**Volume per atom and density in a set of crystals of space group P4_2/mnm**

I calculated the volume per atom and density of 8 crystals of space group P4_2/mnm with SevenNet-0 in SevenNet and list the results in the table below.

```
crystal   volume per atom (Å³)  density (g/cm³)
MgNb2Se6                25.017            5.044
Nb2ZnSe6                24.365            5.490
K3PtO2                  22.826            4.175
Ta                      18.717           16.054
FeF2                    12.786            4.062
HfO2                    12.718            9.161
SnO2                    12.598            6.622
VO2                     10.385            4.421
```

The volume per atom ranges from 10.385 Å³ for VO2 to 25.017 Å³ for MgNb2Se6. The density does not follow the volume per atom in any clear way here. I obtain each density as the mean atomic mass in u over the volume per atom in Å³, multiplied by 1.6605 to convert to g/cm³. The mean volume per atom is 14.632 Å³ for the 4 crystals that contain oxygen and 20.221 Å³ for those that do not.